Calculated electron mean free paths at 300 K for crystals that contain oxygen

For 9 crystals that contain oxygen, the electron mean free paths at 300 K given here were computed at the r2SCAN level using the unnamed code. The mean atomic mass requires no calculation beyond the chemical formula of each crystal.

```
crystal,mean atomic mass (u),electron mean free path at 300 K (nm)
OsO2 (rutile),74,11
Y3InO (Pm-3m),80,5
RuO2 (rutile),44,6
Sc3AlO (Pm-3m),36,5
Ba2HfTaO6 (Fm-3m),73,13
La3YO (Pm-3m),104,4
K2ZrRuO6 (Fm-3m),37,10
K2NbRuO6 (Fm-3m),37,7
Sc3ZnO (Pm-3m),43,9
```

The mean atomic masses and electron mean free paths at 300 K listed here do not follow each other in any evident way.